The table below lists the outward shift of the neighbours, maximum shift of a host atom and defect formation energy of 8 point defects in crystals that contain platinum, all calculated with LDA in VASP.

\begin{tabular}{lrrrrr}
\hline
crystal & crystal structure & defect & mean outward shift of neighbours (Å) & max. shift of a host atom (Å) & defect formation energy (eV) \\
\hline
YPtBi & half-Heusler & Pt-on-Bi antisite, cell of 24 atoms & 0.07 & 0.1 & 2.0 \\
SrPt2 & cubic Laves & Pt vacancy, cell of 23 atoms & 0.03 & 0.1 & 2.3 \\
La2Pd3Pt3 & P-4m2 & Pd vacancy (next to 4 La, 4 Pd and 4 Pt), cell of 31 atoms & -0.02 & 0.1 & 1.4 \\
LuPtBi & half-Heusler & Bi-on-Pt antisite, cell of 24 atoms & 0.21 & 0.2 & 5.6 \\
ZrPtSi2 & Pmma & Pt vacancy, cell of 31 atoms & -0.01 & 0.3 & 2.1 \\
PtIr & R-3m & Ir vacancy, cell of 31 atoms & -0.02 & 0.1 & 1.5 \\
YCu4Pt & F-43m & Pt vacancy, cell of 23 atoms & 0.02 & 0.0 & 2.6 \\
NbPt2Si3 & Pmc2\_1 & Nb-on-Pt antisite (5-fold site), cell of 24 atoms & 0.09 & 0.2 & 2.4 \\
\hline
\end{tabular}

There is a general tendency in the table for the outward shift of the neighbours to be larger when the defect formation energy is higher. An exception is found in the Pt vacancy in YCu4Pt and the Pt-on-Bi antisite in YPtBi, where the crystal with the higher defect formation energy, the Pt vacancy in YCu4Pt (2.6 eV against 2.0 eV), has the smaller outward shift of the neighbours, 0.02 Å against 0.07 Å. Each defect is neutral, and its energy is given for atoms exchanged with the pure elements.